Here we report calculated mean nearest-neighbour distance, minimum direct gap, refractive index and minimum optical phonon frequency for 7 crystals that contain hafnium. All values come from PBE calculations run in VASP.

| crystal | structure | mean nearest-neighbour distance (Å) | minimum direct gap (eV) | long-wavelength refractive index | min. optical phonon at Γ (cm⁻¹) |
|---|---|---|---|---|---|
| BaSrHf2O6 | Imm2 | 2.2088 | 3.9 | 2.123 | 30 |
| Sr2HfSnO6 | P4/mbm | 2.1864 | 2.7 | 2.081 | -72 |
| Sr2ZrHfO6 | Amm2 | 2.1845 | 3.9 | 2.108 | 15 |
| ZrHfO4 | I-4m2 | 2.0749 | 4.3 | 2.063 | 127 |
| ZrHfSiO6 | P3m1 | 2.0009 | 2.5 | 2.351 | -313 |
| Hf3SiO8 | C2/m | 1.9262 | 2.7 | 2.132 | 60 |
| ZrHfGe2O8 | I-4 | 1.8530 | 4.0 | 2.195 | 145 |

ZrHfO4 has the largest minimum direct gap in the table, at 4.3 eV, and ZrHfSiO6 has the smallest minimum direct gap, at 2.5 eV. As a rule, though not a strict one, the minimum direct gap increases along with the minimum optical phonon frequency. One exception is given by Hf3SiO8 and Sr2ZrHfO6: the minimum optical phonon frequency is higher for Hf3SiO8 (60 cm⁻¹) than for Sr2ZrHfO6 (15 cm⁻¹), while the minimum direct gap is smaller for Hf3SiO8 (2.7 eV) than for Sr2ZrHfO6 (3.9 eV).

In the table of phonon frequencies, a negative value stands for an imaginary mode. Where such a value appears, the structure is not stable as given.